### Calculated density, lattice parameter a and density of states at the Fermi level for crystals with the Heusler structure

Below are density, lattice parameter a and density of states at the Fermi level of 10 crystals with the Heusler structure. They come from PBE calculations run in the unnamed plane-wave code.

\begin{tabular}{lrrr}
\hline
crystal & density (g/cm³) & a (Å) & DOS at the Fermi level (states/eV per atom) \\
\hline
Ni2CuSn & 9.25 & 5.99 & 0.57 \\
Ni2PdSn & 10.00 & 6.10 & 0.62 \\
Ni2AgSn & 9.62 & 6.19 & 0.58 \\
Ni2AuSn & 12.05 & 6.21 & 0.55 \\
NbNiMo2 & 9.38 & 6.24 & 1.72 \\
TiNbMo2 & 8.45 & 6.39 & 1.20 \\
LiTa2Mo & 11.75 & 6.40 & 0.83 \\
Ta2CdMo & 13.18 & 6.60 & 0.26 \\
Ta2HgMo & 15.14 & 6.61 & 0.31 \\
Ta2InMo & 13.04 & 6.63 & 1.60 \\
\hline
\end{tabular}

Where the density is higher, the lattice parameter a is usually larger too. One exception involves Ni2PdSn and TiNbMo2. Of the two, Ni2PdSn has the higher density, 10.00 g/cm³ to 8.45 g/cm³. Its lattice parameter a, at 6.10 Å, is smaller than the 6.39 Å of TiNbMo2. The 4 crystals that contain tantalum have a mean density of 13.28 g/cm³. The others average 9.79 g/cm³.